For each of 8 crystals of three elements, we calculated the band gap and effective hole mass with optB88-vdW, using VASP. The crystal structures used here had been relaxed beforehand with PBEsol.

| crystal | structure | band gap (eV) | hole mass (mₑ) |
|---|---|---|---|
| Zn6Te5Se | P3m1 | 0.656 | 0.217 |
| ScH2F | P4/mmm | 2.209 | 0.671 |
| SrCa3O4 | C2/m | 3.550 | 0.851 |
| ScAgO2 | P6_3/mmc | 2.322 | 1.472 |
| MgCdSe2 | P3m1 | 1.329 | 0.349 |
| ZnCdSe2 | P3m1 | 0.654 | 0.198 |
| Mg3Te2S | P-3m1 | 0.494 | 0.345 |
| SiSn3O8 | C2/m | 1.464 | 1.522 |

The effective hole mass ranges from 0.198 mₑ for ZnCdSe2 to 1.522 mₑ for SiSn3O8. In this set, a larger effective hole mass generally comes with a larger band gap, although the relation is not strict. The rule does not hold for every pair. Although SiSn3O8 has the larger effective hole mass (1.522 mₑ, compared with 0.851 mₑ for SrCa3O4), its band gap of 1.464 eV is smaller than the 3.550 eV of SrCa3O4. Mean effective hole mass: 1.282 mₑ for the 3 crystals that contain oxygen, 0.356 mₑ for all others.